Table of maximum atomic spin moment, mean nearest-neighbour distance and density of states near the Fermi level for films with (0001) faces

Using PBEsol as implemented in VASP, the maximum atomic spin moment, mean nearest-neighbour distance and density of states near the Fermi level of 8 films with (0001) faces were calculated. The results are shown below.

| crystal | crystal structure | film | max. spin moment of an atom (μB) | mean nearest-neighbour distance (Å) | DOS within 0.2 eV of the Fermi level (states/eV per atom) |
|---|---|---|---|---|---|
| TiOF(0001) | R-3m | 5.8 Å | 0.9 | 2.083 | 0.7 |
| Co(0001) | hcp | 17.9 Å | 1.7 | 2.410 | 0.9 |
| CoNi2(0001) | CdI2 type | 12.0 Å | 1.7 | 2.426 | 1.3 |
| Ni3Au2(0001) | – | 10 Å, Au at the surface | 0.7 | 2.443 | 1.3 |
| FeCoNi(0001) | – | 12 Å, Fe at the surface | 2.3 | 2.445 | 1.4 |
| Fe3Mo(0001) | P6_3/mmc | 6.1 Å | 1.7 | 2.473 | 1.4 |
| NiPt2(0001) | – | 13 Å, Pt at the surface | 0.9 | 2.574 | 1.5 |
| Ti6InPb(0001) | – | 10 Å, In at the surface | 0.5 | 2.785 | 1.3 |

As a rule, though with some exceptions, the crystals with the larger mean nearest-neighbour distances also have the higher densities of states near the Fermi level. For Ti6InPb(0001) (mean nearest-neighbour distance 2.785 Å, density of states near the Fermi level 1.3 states/eV per atom) and FeCoNi(0001) (mean nearest-neighbour distance 2.445 Å, density of states near the Fermi level 1.4 states/eV per atom), the tendency fails: the larger mean nearest-neighbour distance belongs to Ti6InPb(0001), yet its density of states near the Fermi level is lower. Co(0001) and CoNi2(0001) have nearly the same mean nearest-neighbour distance, 2.410 Å and 2.426 Å, but clearly different densities of states near the Fermi level, 0.9 states/eV per atom and 1.3 states/eV per atom. Of all entries, TiOF(0001) has the smallest mean nearest-neighbour distance at 2.083 Å, and Ti6InPb(0001) the largest at 2.785 Å.